The table below lists the Fermi velocity and density of states near the Fermi level of 11 crystals of three elements, as calculated with PBEsol in Quantum ESPRESSO 7.5. Before the calculations, the structures were relaxed with PBE. The mean atomic mass given in the table is derived from the composition rather than from the calculations.

```
crystal,structure,mean Fermi velocity (×10⁵ m/s),DOS within 0.2 eV of the Fermi level (states/eV per atom),mean atomic mass (u)
HfTiC2,R-3m,5.733,0.2,62.59
AlCuMo2,P4/mmm,5.533,0.5,70.61
AlRu2W,P4/mmm,4.831,0.6,103.24
MnNi2Sn,Heusler,4.532,0.6,72.76
TaMoN2,Pmm2,4.392,0.4,76.23
MnAl2Ag,P4/mmm,4.222,0.5,54.19
NiPtRu2,P4mm,3.663,1.2,113.98
TiVSi2,Pmmm,3.659,0.7,38.74
CoMoSi2,P4/mmm,3.478,0.8,52.76
TaAl2Ni,I4/mmm,2.561,0.9,73.40
VRuSi,half-Heusler,2.246,1.5,60.03
```

As a rule, those crystals whose Fermi velocity is higher have a density of states near the Fermi level that is lower. Not every pair follows the trend. AlRu2W, whose Fermi velocity is higher than that of TaMoN2 (4.831 ×10⁵ m/s versus 4.392 ×10⁵ m/s), has a density of states near the Fermi level of 0.6 states/eV per atom, which is higher than the 0.4 states/eV per atom found for TaMoN2. At the upper end of the range of densities of states near the Fermi level stands VRuSi with 1.5 states/eV per atom, and at the lower end HfTiC2 with 0.2 states/eV per atom.